### Values of density of states near the Fermi level, change in volume per atom and distance to the site's neighbours for a set of point defects in crystals that contain niobium

The table lists density of states near the Fermi level, change in volume per atom and distance to the site's neighbours for 11 point defects in crystals that contain niobium. I calculated every value with LDA, running GPAW.

```
crystal,crystal structure,defect,DOS within 0.4 eV of the Fermi level (states/eV per atom),change in volume (%),mean distance to neighbours (Å)
Nb2CO,P-62m,16.7% Hf,0.13,1.70,2.20
Nb6C5,C2/m,20% B,0.26,1.46,2.23
NbB2,P6/mmm,12.5% Al,0.33,9.47,2.01
NbW3SeS7,P3m1,14.3% Sb,0.33,2.73,2.87
NbWS4,P-6m2,25% Ta,0.35,0.11,2.42
Ti3Nb3Al2C4,P3m1,25% Hg,0.36,1.47,3.04
NbAl10Mo,R-3,10% Zn,0.40,-0.46,2.78
NbO,Pm-3m,16.7% W,0.47,-1.11,2.04
NbNiSi,half-Heusler,25% Co,0.66,-0.48,2.40
TaNbSe2S2,P3m1,25% As,0.74,0.00,2.67
TaNb3Co8,P-4m2,"Hf-doped, cell of 24 atoms",1.40,0.73,2.79
```

NbB2 with 12.5% Al has the largest change in volume per atom in the table, at 9.47 %, and NbO with 16.7% W the smallest, at -1.11 %. Crystals with a larger change in volume per atom mostly have a lower density of states near the Fermi level, though not in every case.

Hf-doped TaNb3Co8 doesn't follow this. Its change in volume per atom is larger than that of NbAl10Mo with 10% Zn (0.73 % against -0.46 %), yet its density of states near the Fermi level, 1.40 states/eV per atom, is higher than the 0.40 states/eV per atom of NbAl10Mo with 10% Zn. Likewise, NbB2 with 12.5% Al has a larger change in volume per atom than Nb2CO with 16.7% Hf, 9.47 % against 1.70 %, but a higher density of states near the Fermi level, 0.33 states/eV per atom against 0.13 states/eV per atom.